**Results for crystals that contain tin: effective hole masses**

For 9 crystals that contain tin, the effective hole masses were computed at the PW91 level with SIESTA. The table gives the results. The crystal structures had been relaxed with PBEsol before these calculations. The mean atomic mass is not a result of the calculations. It follows directly from the formula.

\begin{tabular}{lrrr}
\hline
crystal & structure & mean atomic mass (u) & hole mass (mₑ) \\
\hline
TiSnPb2O6 & P4/mmm & 68 & 0.479 \\
Si3GeSn2 & I-4m2 & 66 & 0.088 \\
SnO2 & rutile & 50 & 1.432 \\
Zr3SnO8 & R-3 & 43 & 3.453 \\
SiGe3Sn2N8 & Cm & 43 & 0.846 \\
SiGe4SnN8 & R3m & 39 & 0.725 \\
SiSn2CO8 & P3m1 & 34 & 2.700 \\
Ti3SnO8 & R-3 & 33 & 0.769 \\
Si3SnC4 & Cm & 31 & 0.671 \\
\hline
\end{tabular}

In these data, the mean atomic mass does not follow the effective hole mass in any clear way. Crystals that contain oxygen (5 in the table) reach a mean effective hole mass of 1.767 mₑ, compared with 0.583 mₑ for the rest.